**Calculated formation energy, net spin moment per atom and band gap on the k-point mesh of crystals that contain chromium**

The table lists the formation energy, net spin moment per atom and band gap on the k-point mesh of 10 crystals that contain chromium, calculated with PBE+U in VASP. Zero stands for any gap under 0.1 eV. The column of mean atomic mass depends only on the formula of each crystal, not on the calculations.

```
crystal      structure  formation energy (eV/atom)  mean atomic mass (u)  net moment per atom (μB)  gap on the k-point mesh (eV)
GdCrGe3       P6_3/mmc                       −0.35                    85                      1.14                           0.0
BaCr3O7           Pmmn                       −2.16                    37                      0.55                           0.1
SrCr2BiO6           R3                       −2.29                    50                      0.50                           0.0
Na2Cr3GaO8        C2/c                       −2.11                    29                      0.50                           0.8
Cr8Fe3CoO16      P-4m2                       −2.16                    32                      0.32                           2.2
Na4CrO4            P-1                       −1.91                    23                      0.22                           1.9
CrCoNiO4          Imma                       −1.67                    33                      0.14                           1.9
Sr5Cr2SbO10     I4/mmm                       −2.66                    46                      0.00                           0.0
Ba3Cr2IrO9    P6_3/mmc                       −2.46                    57                      0.00                           0.6
Sr3Cr2InO8        Pmm2                       −2.58                    44                      0.00                           0.0
```

In general, the band gap on the k-point mesh is smaller where the mean atomic mass is higher. Ba3Cr2IrO9 and Sr3Cr2InO8 are one exception. Ba3Cr2IrO9 has the higher mean atomic mass of the two, 57 u compared with 44 u, while its band gap on the k-point mesh, 0.6 eV, is larger than that of Sr3Cr2InO8, 0.0 eV.